# Table: mean nearest-neighbour distance, density, Fermi velocity and formation energy of crystals of space group Immm

For 10 crystals of space group Immm, we calculated the mean nearest-neighbour distance, density, Fermi velocity and formation energy with LDA, using VASP. The results are collected in the following table.

| crystal | mean nearest-neighbour distance (Å) | density (g/cm³) | mean Fermi velocity (×10⁵ m/s) | formation energy (eV/atom) |
|---|---|---|---|---|
| HfSi2 | 2.663 | 8.411 | 5.791 | −0.4251 |
| VNi2 | 2.462 | 8.730 | 3.661 | −0.2819 |
| MgAg2 | 2.817 | 8.008 | 12.325 | −0.2031 |
| TiMo3 | 2.665 | 9.291 | 5.369 | −0.1656 |
| VMo3 | 2.654 | 9.723 | 6.764 | −0.1011 |
| NbMo3 | 2.711 | 10.148 | 7.205 | −0.0908 |
| NiIr2 | 2.585 | 19.223 | 3.784 | −0.0154 |
| WMo3 | 2.704 | 12.854 | 7.124 | −0.0085 |
| NiCu2 | 2.453 | 9.712 | 4.911 | 0.0097 |
| NiRu2 | 2.567 | 11.849 | 3.943 | 0.0613 |

- NiRu2 has the highest formation energy of all entries (0.0613 eV/atom), while HfSi2 has the lowest (−0.4251 eV/atom).
- On the whole, a higher formation energy tends to come with a higher density.
- This does not hold for NiCu2 and NbMo3. The formation energy of NiCu2 is higher (0.0097 eV/atom against −0.0908 eV/atom), but its density of 9.712 g/cm³ is lower than the 10.148 g/cm³ of NbMo3.
- A further case that runs against the tendency: NiRu2 has a higher formation energy than NiIr2 (0.0613 eV/atom and −0.0154 eV/atom), and still its density is lower, at 11.849 g/cm³ compared with 19.223 g/cm³ for NiIr2.